Crystals that contain oxygen and their effective hole mass, band gap and effective electron mass

For 9 crystals that contain oxygen, we calculated the effective hole mass, band gap and effective electron mass with SCAN as implemented in GPAW 26.7.0. Before these calculations, the structures were relaxed with PBEsol, which is a different method. The calculations do not provide the mean atomic mass. It is obtained from the formula of each crystal.

```json
[
  {"crystal": "RbKSn2O3 (R-3m)", "hole mass (mₑ)": 0.220, "mean atomic mass (u)": 59, "band gap (eV)": 1.23, "electron mass (mₑ)": 0.297},
  {"crystal": "ZrHfGe2O8 (I-4m2)", "hole mass (mₑ)": 2.347, "mean atomic mass (u)": 45, "band gap (eV)": 4.95, "electron mass (mₑ)": 0.524},
  {"crystal": "ZrTiGe2O6 (P4mm)", "hole mass (mₑ)": 0.658, "mean atomic mass (u)": 38, "band gap (eV)": 1.83, "electron mass (mₑ)": 0.429},
  {"crystal": "Ga2O3 (R-3c)", "hole mass (mₑ)": 1.363, "mean atomic mass (u)": 37, "band gap (eV)": 3.32, "electron mass (mₑ)": 0.236},
  {"crystal": "SnSiO4 (Cmmm)", "hole mass (mₑ)": 1.396, "mean atomic mass (u)": 35, "band gap (eV)": 2.86, "electron mass (mₑ)": 0.289},
  {"crystal": "Ti2GeSnO8 (P-1)", "hole mass (mₑ)": 1.845, "mean atomic mass (u)": 35, "band gap (eV)": 2.07, "electron mass (mₑ)": 1.056},
  {"crystal": "Y2Si2O7 (C2/m)", "hole mass (mₑ)": 2.574, "mean atomic mass (u)": 31, "band gap (eV)": 5.45, "electron mass (mₑ)": 0.538},
  {"crystal": "MgTi2GeO6 (R3)", "hole mass (mₑ)": 3.981, "mean atomic mass (u)": 29, "band gap (eV)": 1.81, "electron mass (mₑ)": 2.355},
  {"crystal": "Al2O3 (R-3c)", "hole mass (mₑ)": 1.045, "mean atomic mass (u)": 20, "band gap (eV)": 7.01, "electron mass (mₑ)": 0.389}
]
```

Crystals with a larger effective electron mass tend to have a larger effective hole mass as well. ZrTiGe2O6 and SnSiO4 run against this tendency. ZrTiGe2O6 has the larger effective electron mass of the two (0.429 mₑ against 0.289 mₑ), yet its effective hole mass is smaller (0.658 mₑ against 1.396 mₑ).